Calculated maximum zone-centre phonon frequency without LO shift, Young's modulus and formation energy of crystals that contain titanium

The table lists the maximum zone-centre phonon frequency without LO shift, Young's modulus and formation energy of 14 crystals that contain titanium, calculated with SevenNet-0+D3(BJ) in SevenNet.

```
crystal       structure  max. phonon at Γ, no LO shift (cm⁻¹)  Young's modulus (GPa)  formation energy (eV/atom)
TiSnS4             P3m1                                 340.0                  44.56                      -0.946
Zr2TiVS8          P-3m1                                 349.7                  57.60                      -1.345
Hf3TiS8            P2/m                                 341.0                  64.95                      -1.610
HfTiN2Cl2          Pmm2                                 605.4                  65.27                      -1.817
Ti2BrN2Cl          Pmm2                                 535.2                  67.14                      -1.629
TiNiSn     half-Heusler                                 205.1                  80.67                      -0.584
TiNiSi     half-Heusler                                 323.0                 118.52                      -0.742
TiO2           I4_1/amd                                 562.7                 135.32                      -3.103
Ba2TiPbO6         Fm-3m                                 681.1                 184.14                      -2.516
Ba2TiPbO6        P4/mmm                                 666.2                 198.64                      -2.502
Lu4Ti3O12           R-3                                 749.9                 218.06                      -3.474
Mg2TiSiO6            R3                                 733.1                 227.31                      -2.921
NaCeTi2O6         Fm-3m                                 846.2                 240.19                      -3.044
Ti2SiSnO8          Imm2                                 805.4                 262.09                      -2.611
```

The highest formation energy in the table is found for TiNiSn, with -0.584 eV/atom. The lowest formation energy is that of Lu4Ti3O12, with -3.474 eV/atom. The maximum zone-centre phonon frequency without LO shift tends to decrease as the formation energy increases: crystals whose formation energy is higher mostly have a lower maximum zone-centre phonon frequency without LO shift. Although the formation energy of Ba2TiPbO6 (Fm-3m) (-2.516 eV/atom) is higher than that of TiO2 (-3.103 eV/atom), the maximum zone-centre phonon frequency without LO shift of Ba2TiPbO6 (Fm-3m) (681.1 cm⁻¹) is higher than that of TiO2 (562.7 cm⁻¹). Calculations of this kind do not establish whether all of these crystals can be synthesized. Some of them exist only as computed structures.